# Crystals that contain tin: Poisson's ratio, volume per atom and density

Below are the Poisson's ratio, volume per atom and density of 16 crystals that contain tin, each calculated with MACE-MPA-0 using MACE.

| crystal | Poisson's ratio | volume per atom (Å³) | density (g/cm³) |
|---|---|---|---|
| La4Sn2Pb (I-42d) | 0.235 | 33.9 | 7.000 |
| Ca2SnPBr3 (P4/mmm) | 0.293 | 30.2 | 3.684 |
| LaIn2Sn (P4/mmm) | 0.256 | 27.5 | 7.344 |
| CuAuSn2 (P-3m1) | 0.369 | 21.6 | 9.555 |
| Mn2AlGaSn2 (P4mm) | 0.253 | 17.8 | 6.889 |
| NiCuPdSn (Pmn2_1) | 0.362 | 14.5 | 9.916 |
| Ba4CaSn5O15 (P4/mmm) | 0.251 | 14.4 | 6.562 |
| Ba2SrSn3O9 (Cmmm) | 0.245 | 14.4 | 6.636 |
| SnO2 (Pbca) | 0.300 | 13.1 | 6.378 |
| InNi6Sn (P4/mmm) | 0.297 | 13.0 | 9.365 |
| ZrGe2SnO8 (C222) | 0.338 | 12.8 | 5.218 |
| ZnGeSn2O6 (R3) | 0.346 | 12.6 | 6.234 |
| LiTiSnBiO6 (R3) | 0.296 | 12.4 | 6.419 |
| MnNi6Sn (P4/mmm) | 0.293 | 12.1 | 9.029 |
| Mg4SiSnO8 (P2/m) | 0.243 | 10.4 | 4.240 |
| ZrGe2SnO8 (P-1) | 0.273 | 10.4 | 6.429 |

There is no evident trend connecting the Poisson's ratio with the density in these data. The Poisson's ratio is highest for CuAuSn2 and lowest for La4Sn2Pb, at 0.369 and 0.235 respectively. With Poisson's ratios of 0.293 and 0.297, Ca2SnPBr3 and InNi6Sn are almost alike. Their densities, 3.684 g/cm³ and 9.365 g/cm³, are not.